The table gives density, density of states near the Fermi level and volume per atom for 12 crystals of four elements, calculated with PBE in GPAW 26.7.0.

```
crystal,density (g/cm³),DOS within 0.2 eV of the Fermi level (states/eV per atom),volume per atom (Å³)
ZnInNiSb (P3m1),7.61,0.392,19.7
CaIn2BiP (P6_3mc),5.61,0.105,30.1
Zn2HgAsP (P4mm),6.56,0.373,22.1
CaTa2PbO6 (I-42m),8.88,0.348,13.2
Al4NiRhMo2 (R-3m),6.76,1.150,14.2
HfMoCN (R3m),11.12,0.397,11.2
AuSn2SbTe5 (P3m1),7.24,0.611,30.4
SnSb2Te2S2 (I-4m2),5.62,0.364,28.8
MnFe2CoNi2 (P2/m),8.08,0.704,11.7
CoPtSiGe (Pmc2_1),10.29,0.247,14.3
MgZn2Cd2Te5 (C2/m),6.41,0.391,26.4
GaFe2Ag4Si (R-3m),8.37,0.981,15.9
```

The largest volume per atom is that of AuSn2SbTe5, at 30.4 Å³, and the smallest is that of HfMoCN, at 11.2 Å³. Crystals with a larger volume per atom mostly have a lower density. The tendency fails for AuSn2SbTe5 and MgZn2Cd2Te5: volume per atom 30.4 Å³ against 26.4 Å³, density 7.24 g/cm³ against 6.41 g/cm³. The crystal with the larger volume per atom, AuSn2SbTe5, has the higher density. AuSn2SbTe5 is denser than MgZn2Cd2Te5 despite a larger volume per atom. Its atoms are heavier on average, at 133 u against 102 u, and that accounts for the difference.